Calculations with PET-OMAD-S in UPET give the mean nearest-neighbour distance, elastic constant C12 and heat capacity at 300 K of the 8 crystals that contain sulfur listed here.

| crystal | structure | mean nearest-neighbour distance (Å) | C12 (GPa) | isobaric heat capacity at 300 K (J/(K·mol of atoms)) |
|---|---|---|---|---|
| CsBiS2 | R-3m | 2.9873 | 18 | 24.9 |
| Cd3SnS4 | P4/mmm | 2.6901 | 60 | 24.7 |
| BaCuSF | P4/nmm | 2.4929 | 31 | 24.2 |
| Mg2CdS3 | I-4m2 | 2.4587 | 36 | 22.4 |
| Zn2TeS | P-4m2 | 2.4266 | 24 | 23.6 |
| LiGaS2 | I-42d | 2.3117 | 29 | 21.8 |
| SiS2 | P3_221 | 2.1439 | 25 | 21.3 |
| BeSO4 | I-4 | 1.5043 | -23 | 14.4 |

As a rule, the crystals with the higher heat capacity at 300 K are also those whose mean nearest-neighbour distance is larger. One counterexample is Zn2TeS, whose heat capacity at 300 K of 23.6 J/(K·mol of atoms) is higher than that of Mg2CdS3 (22.4 J/(K·mol of atoms)), although its mean nearest-neighbour distance, 2.4266 Å, is smaller than the 2.4587 Å of Mg2CdS3.